# Notes on oxygen vacancies: maximum gap near the Fermi level, maximum shift of a host atom and outward shift of the neighbours

The table below covers 9 oxygen vacancies. Its columns give the maximum gap near the Fermi level, maximum shift of a host atom and outward shift of the neighbours. None of these values was measured. They come from PBE calculations in VASP.

```
crystal    crystal structure                                                                                        defect  max. gap near the Fermi level (eV)  max. shift of a host atom (Å)  mean outward shift of neighbours (Å)
Zr2HfTiO8                I-4                                                     O vacancy (4-fold site), cell of 23 atoms                                 2.4                            0.2                                -0.127
Mg4CdO5                 R-3m                                                     O vacancy (site 1 of 3), cell of 39 atoms                                 1.3                            0.0                                 0.030
Ta2O5                   C2/m                                                     O vacancy (site 2 of 3), cell of 27 atoms                                 1.9                            0.2                                -0.180
Si2GeO6                   C2                                                     O vacancy (site 3 of 3), cell of 35 atoms                                 4.1                            0.6                                -0.278
HfSiO4                  Cmmm                                                    O vacancy (next to 1 Si), cell of 23 atoms                                 1.4                            0.2                                 0.127
MgZnO2                    Cm  O vacancy (next to 3 Mg and 1 Zn), −2% biaxial strain in the (10-10) plane, cell of 31 atoms                                 1.9                            0.4                                -0.070
Si3SnO8                   C2                                                     O vacancy (site 3 of 4), cell of 23 atoms                                 3.1                            0.6                                -0.334
Lu2TaNbO8                 P2                                                     O vacancy (site 1 of 4), cell of 23 atoms                                 2.2                            0.1                                -0.028
YZnAsO                P4/nmm                                                                   O vacancy, cell of 31 atoms                                 0.4                            0.1                                 0.044
```

The largest maximum gap near the Fermi level belongs to the O vacancy in Si2GeO6 (4.1 eV). The smallest maximum gap near the Fermi level belongs to the O vacancy in YZnAsO (0.4 eV). In most cases a larger maximum gap near the Fermi level goes with a smaller outward shift of the neighbours. The O vacancy in Lu2TaNbO8 and the O vacancy in Ta2O5 break the pattern. The O vacancy in Lu2TaNbO8 has the larger maximum gap near the Fermi level, at 2.2 eV against 1.9 eV. Its outward shift of the neighbours, -0.028 Å, is larger than the -0.180 Å of the O vacancy in Ta2O5. The 3 crystals that contain silicon have a mean maximum gap near the Fermi level of 2.9 eV. For the others the mean is 1.7 eV.